# A table of minimum optical phonon frequency, density and bulk modulus for crystals of space group P3m1

The table below lists the minimum optical phonon frequency, density and bulk modulus of 8 crystals of space group P3m1, all calculated with PBEsol in GPAW 26.7.0.

| crystal | min. optical phonon at Γ (cm⁻¹) | density (g/cm³) | bulk modulus (GPa) |
|---|---|---|---|
| Cd2AsCl | 27 | 4.89 | 33 |
| ZnHgSe2 | 30 | 6.90 | 56 |
| Cu2BrCl | 32 | 4.94 | 57 |
| Mg4TeSe3 | 33 | 3.45 | 44 |
| AlInSbAs | 36 | 4.93 | 55 |
| Zn3Te2Se | 39 | 5.66 | 53 |
| SiGe3Sn2 | 40 | 5.14 | 60 |
| AlCuAg | 84 | 7.52 | 121 |

There is a tendency here: the higher the density, the higher the bulk modulus. It does not hold for every pair. Compare ZnHgSe2 with SiGe3Sn2. Although ZnHgSe2 has the higher density of the two (6.90 g/cm³ and 5.14 g/cm³), its bulk modulus of 56 GPa is lower than the 60 GPa of SiGe3Sn2.